Numerical experiment: ionisation energy and minimum direct gap of films with (010) faces

In this experiment 14 films with (010) faces were calculated with PBEsol in GPAW 26.7.0, and their ionisation energy and minimum direct gap are set out below. Structural relaxation preceded these calculations and was done with r2SCAN.

| crystal | crystal structure | film | ionisation energy (eV) | minimum direct gap (eV) |
|---|---|---|---|---|
| NaMoO3F(010) | P2_1/m | 3.7 Å | 7.92 | 3.59 |
| SiGeO4(010) | Pc | 21.2 Å | 7.69 | 3.23 |
| Si2GeN4(010) | P2_1/m | 4.4 Å | 5.79 | 0.74 |
| Ta2O5(010) | Cmmm | 6.6 Å | 5.66 | 2.65 |
| BeCd4Te3Se2(010) | Cm | 4.3 Å | 5.64 | 2.34 |
| MgCd2Te2Se(010) | Cm | 6.7 Å | 5.60 | 1.84 |
| BiSeI(010) | Pnma | 8.5 Å | 5.60 | 1.89 |
| B4PN3(010) | Cm | 6.8 Å | 5.56 | 1.72 |
| AlGaInP3(010) | Cm | 5.9 Å | 5.43 | 0.78 |
| MgCdHgTe3(010) | Imm2 | 4.6 Å | 5.39 | 1.79 |
| GaIn3P4(010) | Cm | 10.2 Å | 5.28 | 1.38 |
| AlGa3As3P(010) | Cm | 9.9 Å | 5.08 | 1.12 |
| SiGe(010) | Ama2 | 11.1 Å, H-capped | 4.73 | 1.01 |
| Si5Sn(010) | Imm2 | 17.8 Å, H-capped | 4.14 | 0.51 |

The minimum direct gap ranges from 0.51 eV for Si5Sn(010) to 3.59 eV for NaMoO3F(010). The ionisation energy and the minimum direct gap broadly go together: crystals whose ionisation energy is higher mostly have a larger minimum direct gap. Si2GeN4(010) and MgCdHgTe3(010) do not fit the pattern. With 5.79 eV, Si2GeN4(010) has a higher ionisation energy than MgCdHgTe3(010) with 5.39 eV, yet the minimum direct gap of Si2GeN4(010) (0.74 eV) is smaller than that of MgCdHgTe3(010) (1.79 eV). The 3 crystals that contain oxygen have a mean minimum direct gap of 3.16 eV, the remainder one of 1.37 eV.